Calculations with PET-MAD-S 1.6 in UPET supply the density and mean nearest-neighbour distance of the 11 crystals that contain barium gathered in the following table. Only the mean atomic mass was not calculated, since it follows directly from the formula.

| crystal | structure | mean atomic mass (u) | density (g/cm³) | mean nearest-neighbour distance (Å) |
|---|---|---|---|---|
| BaLi2Si | Pmmn | 44.8 | 3.039 | 2.858 |
| BaSr2Sc2S6 | I4mm | 54.1 | 3.420 | 2.608 |
| BaGaCuF6 | P312 | 42.7 | 4.468 | 2.016 |
| Ba3Al2In2 | Immm | 99.4 | 4.497 | 3.109 |
| BaSr2TiMoO8 | R3m | 45.0 | 4.741 | 1.948 |
| Ba2SrTiMoO8 | R3m | 48.8 | 4.925 | 1.954 |
| BaZn | CsCl type | 101.4 | 4.995 | 3.524 |
| BaAg2GeSe3S | Cm | 86.8 | 5.518 | 2.508 |
| BaSrVGaO6 | F-43m | 44.2 | 6.180 | 2.078 |
| BaCaGa2Bi2 | P2/m | 122.5 | 6.473 | 2.871 |
| BaRuO3 | P6_3/mmc | 57.3 | 7.079 | 2.169 |

Of the crystals listed, BaZn has the largest mean nearest-neighbour distance, 3.524 Å, and BaSr2TiMoO8 the smallest, 1.948 Å. In general, a larger mean nearest-neighbour distance goes together with a higher mean atomic mass, though not in every case. For BaLi2Si, the mean nearest-neighbour distance of 2.858 Å exceeds the 2.169 Å of BaRuO3, yet its mean atomic mass is lower, 44.8 u against 57.3 u, contrary to the trend. In the comparison of BaGaCuF6 with BaSr2TiMoO8, the tendency is also broken. Here BaGaCuF6 shows the larger mean nearest-neighbour distance, 2.016 Å as opposed to 1.948 Å, but a mean atomic mass of 42.7 u that is lower than the 45.0 u of BaSr2TiMoO8. Despite almost equal mean nearest-neighbour distances, 2.858 Å for BaLi2Si and 2.871 Å for BaCaGa2Bi2, the two differ clearly in mean atomic mass: 44.8 u against 122.5 u.